The electron affinity, ionisation energy and minimum direct gap shown here were obtained from r2SCAN+D3(BJ)-ATM calculations in the unnamed code for 12 single layers.

| crystal | electron affinity (eV) | ionisation energy (eV) | minimum direct gap (eV) |
|---|---|---|---|
| LuYCl6 | 3.1 | 8.7 | 5.635 |
| BN | 0.8 | 6.0 | 5.376 |
| AlN | 2.1 | 5.6 | 4.162 |
| CaCdBr4 | 3.7 | 7.8 | 4.100 |
| CdMoTeO6 | 4.7 | 8.3 | 3.715 |
| GaS | 3.7 | 6.5 | 3.259 |
| ZnH2O2 | 1.1 | 4.0 | 2.943 |
| GaTeCl | 4.1 | 6.8 | 2.896 |
| ZrS3 | 4.8 | 6.3 | 1.543 |
| NbBr2O | 4.8 | 6.0 | 1.347 |
| CaBiS2F | 4.0 | 5.0 | 0.997 |
| HfTeS | 4.6 | 4.8 | 0.858 |

At the top end, the minimum direct gap of LuYCl6 was 5.635 eV. At the bottom end was HfTeS, with a minimum direct gap of 0.858 eV. I found that a larger electron affinity usually went together with a smaller minimum direct gap. An exception to this was CaCdBr4: its electron affinity (3.7 eV) was larger than that of ZnH2O2 (1.1 eV), but its minimum direct gap (4.100 eV) was larger than that of ZnH2O2 (2.943 eV). A second departure from the tendency appeared for CdMoTeO6 against CaBiS2F. The larger electron affinity belonged to CdMoTeO6 (4.7 eV, compared with 4.0 eV for CaBiS2F), but the minimum direct gap we calculated for CdMoTeO6 (3.715 eV) is larger than that for CaBiS2F (0.997 eV).